**Calculated density and static permittivity of crystals that contain fluorine**

For 6 crystals that contain fluorine, the density and static permittivity were calculated with r2SCAN using the unnamed plane-wave code, and the results are gathered in the following table.

```
crystal	structure	density (g/cm³)	static relative permittivity
Li2HfF6	P-31m	5.205	9
Li2PbF6	P321	5.234	8
Li2SnF6	P321	4.033	7
Li2GeF6	P321	3.604	6
Li2SiF6	P321	2.986	6
MgF2	rutile	3.179	5
```

In most cases, a crystal whose density is higher than that of another also has the higher static permittivity of the two, though some pairs depart from this pattern. An exception can be seen in Li2PbF6 compared with Li2HfF6, since Li2PbF6 has a higher density (5.234 g/cm³ as opposed to 5.205 g/cm³) but a lower static permittivity (8 as opposed to 9). Of all the crystals listed, Li2HfF6 shows the highest static permittivity (9), while the lowest static permittivity belongs to MgF2 (5).